### Calculated density and band gap of crystals of space group Pm that contain nitrogen

This section collects density and band gap for 17 crystals of space group Pm that contain nitrogen. The values are results of PBEsol calculations carried out with the unnamed code.

| crystal | density (g/cm³) | band gap (eV) |
|---|---|---|
| VSiN2F2 | 3.070 | 0.000 |
| Ta3Al3N8 | 6.612 | 1.439 |
| Y4AlGaIn4N10 | 6.976 | 1.418 |
| Al5B3N8 | 3.341 | 3.792 |
| Al2In4Sb2PN3 | 5.645 | 0.000 |
| AlGa6InN8 | 5.954 | 1.460 |
| HfSi4PbN8 | 5.893 | 1.015 |
| Al2Ga4In2As5N3 | 5.434 | 0.000 |
| MgGa2SnN4 | 5.566 | 0.885 |
| Ta3Nb5N8 | 11.127 | 0.000 |
| GeSn5N8 | 5.907 | 0.274 |
| AlGa2BAs2N2 | 5.069 | 0.000 |
| Nb3Al3N8 | 4.223 | 1.029 |
| AlGaBN3 | 4.559 | 2.567 |
| Sc4AlGaIn4N10 | 6.457 | 1.714 |
| Al2Ga4P3N3 | 4.260 | 0.000 |
| V3Al3N8 | 3.495 | 0.475 |

For V3Al3N8 0.475 eV, Nb3Al3N8 1.029 eV, Ta3Al3N8 1.439 eV, where a single element is exchanged for heavier members of its group, each step raises the band gap. For these crystals, knowing the density says little about the band gap.